The table below lists the shear modulus, maximum zone-centre phonon frequency without LO shift and density of states near the Fermi level of 12 crystals of three elements, which we calculate with PBE in the unnamed code.

```
crystal           shear modulus (GPa)  max. phonon at Γ, no LO shift (cm⁻¹)  DOS within 0.2 eV of the Fermi level (states/eV per atom)
InAuSb2 (P-4m2)                  6.60                                   153                                                      0.530
SrAg2Hg (Cmcm)                  13.74                                   130                                                      0.407
Pt2SiGe (P4/mmm)                14.72                                   167                                                      0.453
Y3ScAu4 (Im-3m)                 28.55                                   161                                                      0.642
FeHgPt2 (P4/mmm)                41.83                                   244                                                      0.632
NiPtSn2 (P-3m1)                 46.12                                   226                                                      0.454
Zn2NiPd (Pmmm)                  58.05                                   220                                                      0.284
NbWMo2 (Cmm2)                  109.59                                   245                                                      0.484
Ti2Nb3N5 (R-3m)                149.02                                   550                                                      0.456
W2MoN3 (Cm)                    159.51                                   507                                                      0.525
W2MoSi6 (C2/m)                 186.59                                   432                                                      0.089
HfTa2C3 (Immm)                 213.75                                   637                                                      0.281
```

- In most cases, a higher maximum zone-centre phonon frequency without LO shift goes together with a higher shear modulus.
- One departure is seen for FeHgPt2, whose maximum zone-centre phonon frequency without LO shift of 244 cm⁻¹ is higher than the 220 cm⁻¹ of Zn2NiPd, while its shear modulus of 41.83 GPa is lower than the 58.05 GPa of Zn2NiPd.
- The tendency also fails for Ti2Nb3N5 and W2MoSi6. Ti2Nb3N5 reaches a higher maximum zone-centre phonon frequency without LO shift than W2MoSi6, 550 cm⁻¹ against 432 cm⁻¹, and still ends up with a lower shear modulus: 149.02 GPa compared with 186.59 GPa.